Table of maximum shift of a host atom and defect formation energy for point defects in crystals that contain platinum

The table lists the maximum shift of a host atom and defect formation energy of 9 point defects in crystals that contain platinum. All values were calculated with PBEsol in VASP.

```
crystal      crystal structure                                                defect  max. shift of a host atom (Å)  defect formation energy (eV)
Al3Cu3AgPt5               P2/m  Cu vacancy (next to 4 Al and 8 Pt), cell of 23 atoms                           0.12                          1.20
Pt2Sn3                P6_3/mmc                          Pt vacancy, cell of 29 atoms                           0.19                          0.38
PtMo3                    Pm-3n                   Pt-on-Mo antisite, cell of 32 atoms                           0.07                         -0.24
AlPt3                   I4/mcm            Pt vacancy (site 1 of 2), cell of 31 atoms                           0.06                          2.05
Pt3TeSe4S                   Cm      S-on-Se antisite (site 2 of 4), cell of 27 atoms                           0.04                         -0.02
AuPt3                     C2/c                          Au vacancy, cell of 31 atoms                           0.10                          1.05
PdPtSi                   I-4m2                          Pt vacancy, cell of 23 atoms                           0.06                          2.18
BaPtP                    P2_13                           P vacancy, cell of 23 atoms                           0.36                          3.00
PtS2                         –             S-on-Pt antisite, sheet, cell of 36 atoms                           0.07                          1.37
```

Among these crystals, the defect formation energy is highest for the P vacancy in BaPtP (3.00 eV). It is lowest for the Pt-on-Mo antisite in PtMo3 (-0.24 eV). No clear link between the defect formation energy and the maximum shift of a host atom appears in this table. Every defect is neutral. The pure elements serve as the source and sink of the exchanged atoms.